The maximum gap near the Fermi level and substitution energy of point defects in crystals that contain selenium

This table collects calculated maximum gap near the Fermi level and substitution energy for 12 point defects in crystals that contain selenium. The calculations were carried out in VASP with HSE06.

| crystal | crystal structure | defect | max. gap near the Fermi level (eV) | substitution energy (eV) |
|---|---|---|---|---|
| MgSe | zinc blende | Cd-doped, cell of 54 atoms | 3.5 | 1.3 |
| GeSe2 | I-42d | S-doped, cell of 48 atoms | 2.7 | 0.0 |
| Mo3Se4 | R-3 | I-doped, cell of 28 atoms | 1.6 | 0.0 |
| AlCdAsSe | R3m | Hg-doped, cell of 28 atoms | 1.5 | 2.6 |
| ZnSe | wurtzite | Ge-doped, cell of 36 atoms | 1.4 | 2.4 |
| Sr5TeSe4 | I4/m | Sb-doped, cell of 40 atoms | 1.3 | 3.5 |
| Bi2SeO2 | I4/mmm | S-doped, cell of 25 atoms | 1.3 | 0.2 |
| InAgSe2 | I-42d | Ga-doped, cell of 40 atoms | 1.1 | −0.1 |
| ScSiSe3 | – | Tl-doped, sheet, cell of 40 atoms | 1.1 | 2.2 |
| ScZrAgSe4 | Imma | Lu-doped, cell of 28 atoms | 1.0 | −0.2 |
| MgCu2SiSe4 | Pmn2_1 | Sb-doped, cell of 32 atoms | 0.8 | 1.9 |
| Ga2CuAgTe2Se2 | C2 | Sb-doped, cell of 40 atoms | 0.8 | 1.5 |

The maximum gap near the Fermi level and the substitution energy do not appear to be related in any obvious way here. The 3 crystals that contain silver have a mean maximum gap near the Fermi level of 1.0 eV, whereas the others have a mean of 1.7 eV.

Only neutral defects are considered, and their energies assume that atoms are exchanged with the pure elements.